# Densities of states near the Fermi level across crystals of space group Cmmm that contain oxygen

This page collects the calculated densities of states near the Fermi level of 7 crystals of space group Cmmm that contain oxygen, obtained with BLYP in SIESTA. Structures come from an earlier relaxation with PBE. Unlike the other columns, the mean atomic mass is taken from the formula.

```
crystal,DOS within 0.2 eV of the Fermi level (states/eV per atom),mean atomic mass (u)
TiVO4,0.50,27
VRuO4,0.62,36
NbRuO4,0.60,43
HfVO4,0.47,49
TaVO4,0.50,49
VWO4,0.44,50
IrWO4,0.28,73
```

Where the mean atomic mass is higher, the density of states near the Fermi level is usually lower. One exception is NbRuO4 compared with TiVO4: a higher mean atomic mass (43 u against 27 u), but a higher density of states near the Fermi level (0.60 states/eV per atom against 0.50 states/eV per atom). At 0.62 states/eV per atom, the density of states near the Fermi level of VRuO4 is the highest in the table. At 0.28 states/eV per atom, that of IrWO4 is the lowest.